The minimum direct gap and effective electron mass of crystals that contain carbon, as calculated

For 6 crystals that contain carbon, the minimum direct gap and effective electron mass were calculated with OFR2, using VASP, and are collected in the following table. Structural relaxation had been carried out beforehand with HSE06+D3.

| crystal | structure | minimum direct gap (eV) | electron mass (mₑ) |
|---|---|---|---|
| H4CSN2 | Pnma | 3.535 | 1.46 |
| CO2 | Cmce | 6.913 | 0.72 |
| TeH4CN2 | Pnma | 2.877 | 1.23 |
| CF4 | C2/c | 9.413 | 0.68 |
| H4SeCN2 | Pnma | 3.219 | 1.50 |
| H4CN2O | Pnma | 5.250 | 0.96 |

The minimum direct gap and the effective electron mass broadly run in opposite directions: the crystals with a larger minimum direct gap mostly have a smaller effective electron mass. This does not hold for H4CSN2 and TeH4CN2. The minimum direct gap of H4CSN2 is larger (3.535 eV against 2.877 eV), but its effective electron mass is larger, at 1.46 mₑ against 1.23 mₑ. The largest minimum direct gap in the table is found for CF4 (9.413 eV), and the smallest for TeH4CN2 (2.877 eV).